### Crystals that contain antimony and their longitudinal speed of sound, estimated Vickers hardness and density

The following table gives calculated values for the longitudinal speed of sound, estimated Vickers hardness and density of 11 crystals that contain antimony. All values come from PBEsol calculations performed in the unnamed code.

| crystal | structure | longitudinal speed of sound (km/s) | estimated Vickers hardness (GPa) | density (g/cm³) |
|---|---|---|---|---|
| GaBSb2 | P3m1 | 4.5 | 6 | 5.913 |
| Ga2InSb3 | C222 | 3.8 | 4 | 5.621 |
| Ga4Sb3As | P-43m | 4.2 | 5 | 5.523 |
| AlIn5Sb3As3 | P3m1 | 3.9 | 4 | 5.425 |
| AlGa3Sb4 | P-4m2 | 4.2 | 5 | 5.234 |
| GaAlSb2 | P3m1 | 4.3 | 4 | 4.897 |
| GaAlSb2 | I-42d | 4.4 | 5 | 4.894 |
| Ga6SbP5 | P3m1 | 5.4 | 6 | 4.498 |
| Al5Sb4As | R3m | 4.8 | 5 | 4.151 |
| Al7Sb3As4 | R3m | 5.2 | 5 | 3.976 |
| Al6Sb2AsP3 | P3m1 | 6.0 | 6 | 3.370 |

- At the upper end of the range of densities stands GaBSb2 with 5.913 g/cm³, and at the lower end Al6Sb2AsP3 with 3.370 g/cm³.
- As a rule, those crystals whose longitudinal speed of sound is higher have a density that is lower.
- Not every pair follows the trend. GaBSb2, whose longitudinal speed of sound is higher than that of AlGa3Sb4 (4.5 km/s versus 4.2 km/s), has a density of 5.913 g/cm³, which is higher than the 5.234 g/cm³ found for AlGa3Sb4.
- The 7 crystals that contain gallium have a mean density of 5.226 g/cm³, compared with 4.231 g/cm³ for the others.